This table holds calculated Poisson's ratio, elastic constant C33, elastic constant C13 and lattice parameter c for 17 crystals of space group I-42d that contain sulfur. The calculations were done in VASP at the PBEsol level.

```
crystal  Poisson's ratio  C33 (GPa)  C13 (GPa)   c (Å)
B2CS                0.13      477.9        108   8.174
SiS2                0.21       48.3         27   8.618
GeS2                0.23       41.1         23   9.011
TiS2                0.23       34.2         13   9.956
ZrS2                0.25       23.2         10  10.636
Al2CS               0.26      169.6         91   9.672
ZnBeS2              0.27      124.9         66  10.072
CuBS2               0.28      180.3         97   9.011
LiBS2               0.28       83.2         60   8.050
GaCuS2              0.31      119.4         72  10.481
CuInS2              0.34       97.2         66  11.053
Mg2TeS              0.36       56.1         41  11.942
Cd2TeS              0.36       62.4         45  12.262
Hg2TeS              0.37       60.5         45  12.355
Cd2SeS              0.37       69.2         51  11.909
AlAgS2              0.37       88.6         65  10.446
LiYS2               0.43       52.2         32  12.157
```

- No crystal in the table exceeds the Poisson's ratio of LiYS2, which is 0.43, and none falls below that of B2CS, which is 0.13.
- There is a tendency for the lattice parameter c to be larger when the Poisson's ratio is higher.
- Compare LiBS2 with TiS2. The Poisson's ratio of LiBS2 is higher (0.28 against 0.23), while its lattice parameter c is smaller (8.050 Å against 9.956 Å), contrary to the tendency.